This page collects calculated values of minimum optical phonon frequency, elastic constant C11 and formation energy for 8 crystals of space group R3m. All calculations were carried out in UPET with PET-OMAD-S.

| crystal | min. optical phonon at Γ (cm⁻¹) | C11 (GPa) | formation energy (eV/atom) |
|---|---|---|---|
| InSbSe3 | 56.32 | 59.5 | -0.05 |
| AlInSbN | 70.96 | 100.3 | -0.02 |
| Si3Ge5Sn2 | 32.95 | 107.8 | 0.07 |
| Al3Ga2SbAs4 | 39.31 | 108.0 | -0.30 |
| Li2Cd4AuPt | 46.89 | 125.7 | -0.31 |
| HfMoC | 158.59 | 320.5 | -0.45 |
| ZrNb2Si2N5 | 16.89 | 395.8 | -0.93 |
| Hf2Ti2CN3 | 94.43 | 461.9 | -1.71 |

Taken as a whole, the entries with a higher formation energy show a lower elastic constant C11 in most cases. The trend does not hold for Si3Ge5Sn2 and InSbSe3. Although the formation energy of Si3Ge5Sn2 is higher (0.07 eV/atom compared with -0.05 eV/atom), its elastic constant C11 of 107.8 GPa is higher than the 59.5 GPa of InSbSe3.

Splitting the table by whether the crystals contain antimony gives mean elastic constants C11 of 89.3 GPa for those 3 and 282.3 GPa for the rest. The elastic constant C11 is highest for Hf2Ti2CN3 and lowest for InSbSe3, with values of 461.9 GPa and 59.5 GPa respectively.

Not every crystal considered here is necessarily one that can be made, and calculations of this kind do not settle the question. Some exist only on paper.